**Calculated density of states near the Fermi level, formation energy and maximum zone-centre phonon frequency without LO shift of crystals that contain nickel**

The density of states near the Fermi level, formation energy and maximum zone-centre phonon frequency without LO shift of 10 crystals that contain nickel were calculated with PBEsol in the unnamed code, and the results are collected in the following table.

| crystal | structure | DOS within 0.2 eV of the Fermi level (states/eV per atom) | formation energy (eV/atom) | max. phonon at Γ, no LO shift (cm⁻¹) |
|---|---|---|---|---|
| NiIrSi2 | Pmc2_1 | 0.3 | -0.66 | 437 |
| Ti2CoNi2Si4 | P3m1 | 0.3 | -0.67 | 361 |
| Al2Ni5Cu | I4/mmm | 0.8 | -0.43 | 353 |
| MnInNi2 | Heusler | 0.7 | -0.07 | 231 |
| In6Ni | P4/mmm | 0.5 | -0.01 | 173 |
| Al4NiPt3 | R3 | 0.2 | -0.95 | 372 |
| Zn2Ni6C | Fm-3m | 0.2 | -0.22 | 701 |
| NiPd2Sn | Heusler | 0.6 | -0.35 | 194 |
| TiNiGe2 | Pmn2_1 | 0.4 | -0.40 | 319 |
| Al6Ni2CuPt | P3m1 | 0.2 | -0.62 | 380 |

No crystal in the table exceeds the maximum zone-centre phonon frequency without LO shift of Zn2Ni6C (701 cm⁻¹), and none falls below that of In6Ni (173 cm⁻¹). A higher maximum zone-centre phonon frequency without LO shift is, for most entries, accompanied by a lower density of states near the Fermi level. Compared with In6Ni, Al2Ni5Cu combines a higher maximum zone-centre phonon frequency without LO shift (353 cm⁻¹ versus 173 cm⁻¹) with a higher density of states near the Fermi level (0.8 states/eV per atom versus 0.5 states/eV per atom), contrary to the tendency stated above. NiIrSi2 and Al4NiPt3 form another such case. With 437 cm⁻¹, NiIrSi2 has a higher maximum zone-centre phonon frequency without LO shift than Al4NiPt3 with 372 cm⁻¹, but its density of states near the Fermi level is higher, at 0.3 states/eV per atom against 0.2 states/eV per atom.